# Results for films that contain aluminium, electron affinity, band gap and mean nearest-neighbour distance

Below, the electron affinity, band gap and mean nearest-neighbour distance of 17 films that contain aluminium are shown. These values were obtained from PBE calculations in the unnamed code.

```
crystal              crystal structure                    film  electron affinity (eV)  band gap (eV)  mean nearest-neighbour distance (Å)
ScAlO3(11-20)                      R3c                   7.7 Å                   2.848           3.74                                 1.89
AlBiO3(11-20)                      R3c                   8.1 Å                   2.397           2.87                                 1.93
AlN(110)                   zinc blende                  15.6 Å                   2.930           2.71                                 1.88
Al2Ga2InAs2P3(010)                  Cm                   4.0 Å                   3.666           1.90                                 2.36
AlGaIn2P4(11-20)                  P3m1                  10.1 Å                   3.869           1.54                                 2.43
YScAlInN4(010)                      Cm                   8.8 Å                   2.829           1.32                                 2.00
AlInAs2(11-20)                     R3m                   8.4 Å                   3.923           1.25                                 2.51
Al3In2Sb5(11-20)                   R3m                   9.0 Å                   3.925           0.84                                 2.72
AlInSbAs(11-20)                   P3m1                  10.9 Å                   4.134           0.82                                 2.57
AlCuSe2(110)                     I-42d                   6.0 Å                   4.740           0.75                                 2.38
AlGaPN(11-20)                      R3m                   3.5 Å                   4.069           0.74                                 1.90
AlIn2As2N(100)                    Imm2                   3.8 Å                   4.186           0.73                                 2.25
Al4Ga6Sb5As5(11-20)                  –  9 Å, As at the surface                   4.103           0.73                                 2.55
AlTlAsP(010)                        Pm                   6.2 Å                   4.488           0.63                                 2.46
Al2CS(11-20)                       R3m                   8.7 Å                   3.968           0.63                                 2.01
Al2GaAs2P(010)                      Cm                   6.0 Å                   4.956           0.41                                 2.40
AlGaAsN(11-20)                    P3m1                   9.0 Å                   4.620           0.15                                 2.03
```

On the whole, the band gap is smaller in crystals whose electron affinity is larger. The trend is not without exceptions. AlCuSe2(110) is an exception. Its electron affinity is larger than that of Al2CS(11-20) (4.740 eV against 3.968 eV). Yet its band gap, 0.75 eV, is larger than that of Al2CS(11-20), 0.63 eV. The electron affinity ranges from 2.397 eV for AlBiO3(11-20) to 4.956 eV for Al2GaAs2P(010). If only the 8 crystals that contain arsenic are taken, the mean electron affinity is 4.260 eV. For the others, the mean is 3.508 eV.